Calculated values: mean nearest-neighbour distance and density of crystals that contain nitrogen

The table below lists the mean nearest-neighbour distance and density of 12 crystals that contain nitrogen, calculated with PBE in VASP. The chemical formula fixes the mean atomic mass, so this quantity requires no calculation. PBE usually gives volumes slightly larger than measured, and so densities slightly too low.

| crystal | structure | mean nearest-neighbour distance (Å) | density (g/cm³) | mean atomic mass (u) |
|---|---|---|---|---|
| Zr3BiN | Cmcm | 2.440 | 8.6 | 99.3 |
| TaWN2 | Imm2 | 2.206 | 15.3 | 98.2 |
| Hf2CN | P-3m1 | 2.293 | 13.1 | 95.7 |
| ZrHfNb3CN4 | Imm2 | 2.223 | 9.0 | 61.6 |
| TaNbVN3 | P3m1 | 2.170 | 9.9 | 61.1 |
| CrWMo2N4 | P-3m1 | 2.134 | 10.3 | 60.5 |
| AlGaIn6N8 | Cm | 2.052 | 6.3 | 56.1 |
| TiMoN | R3m | 2.088 | 7.1 | 52.6 |
| Sc2GaInN4 | Pmmm | 2.210 | 5.9 | 41.3 |
| ZrTiCrN3 | P3m1 | 2.143 | 6.3 | 38.9 |
| Sc4AlN5 | I4/mmm | 2.150 | 4.2 | 27.7 |
| Al3B2AsN6 | P3m1 | 1.742 | 3.8 | 21.8 |

There is a general tendency for the mean atomic mass to be higher when the mean nearest-neighbour distance is larger. Compared with AlGaIn6N8, Sc4AlN5 has a larger mean nearest-neighbour distance (2.150 Å versus 2.052 Å) but a lower mean atomic mass (27.7 u versus 56.1 u), contrary to the general pattern. A further exception is Sc2GaInN4, whose mean nearest-neighbour distance of 2.210 Å is larger than the 2.134 Å of CrWMo2N4, yet whose mean atomic mass of 41.3 u is lower than that of CrWMo2N4 (60.5 u). In terms of mean nearest-neighbour distance, TaWN2 (2.206 Å) and Sc2GaInN4 (2.210 Å) are almost indistinguishable. Their mean atomic mass, however, is 98.2 u and 41.3 u respectively.